For 9 crystals that contain titanium, minimum optical phonon frequency and maximum zone-centre phonon frequency without LO shift were calculated with WC in SIESTA 5.4.2 and are tabulated below.

| crystal | structure | min. optical phonon at Γ (cm⁻¹) | max. phonon at Γ, no LO shift (cm⁻¹) |
|---|---|---|---|
| TiPd3 | Cu3Au type | 153.1 | 228.4 |
| Zr2HfTiSe8 | P-42m | -57.3 | 261.5 |
| SrTiO3 | cubic perovskite | 34.2 | 543.3 |
| CaTiO3 | cubic perovskite | -110.8 | 601.7 |
| TiTaCN | P4/mmm | 217.7 | 626.9 |
| Ba2TiSiO6 | Fm-3m | 156.0 | 709.5 |
| Ca2ZrTiO6 | I4/m | -134.4 | 825.5 |
| Ca2TiPbO6 | Fm-3m | -245.6 | 845.5 |
| HfTiB4 | P6/mmm | 226.4 | 880.0 |

The minimum optical phonon frequency spans from -245.6 cm⁻¹ for Ca2TiPbO6 to 226.4 cm⁻¹ for HfTiB4. Sorting by the maximum zone-centre phonon frequency without LO shift gives no clear trend in the minimum optical phonon frequency. Mean minimum optical phonon frequency: -163.6 cm⁻¹ for the 3 crystals that contain calcium, 121.7 cm⁻¹ for the others.

The table reports imaginary frequencies as negative numbers. Where they occur, the structure is not stable in this form. Such calculations do not establish that each crystal can be made, and some of them exist only on paper.